Each row of the table belongs to one of 9 crystals of space group Fd-3m that contain tin and shows its density and lattice parameter a, as MACE calculates them with MACE-MPA-0.

```
crystal   density (g/cm³)  a (Å)
Sn2As2O7            5.963  10.36
InSn                7.084   9.57
SnTe2               6.096  11.77
Lu2Sn2O7            8.422  10.33
PbSnS2              6.184  11.88
Ta2Sn2O7            7.668  10.72
Sn2Bi2O7            8.296  10.71
SnS2                4.244  10.46
Sn2Sb2O7            6.587  10.61
```

Of all entries, Lu2Sn2O7 has the highest density, at 8.422 g/cm³, and SnS2 the lowest density, at 4.244 g/cm³. In this table, the density and the lattice parameter a show no clear relation.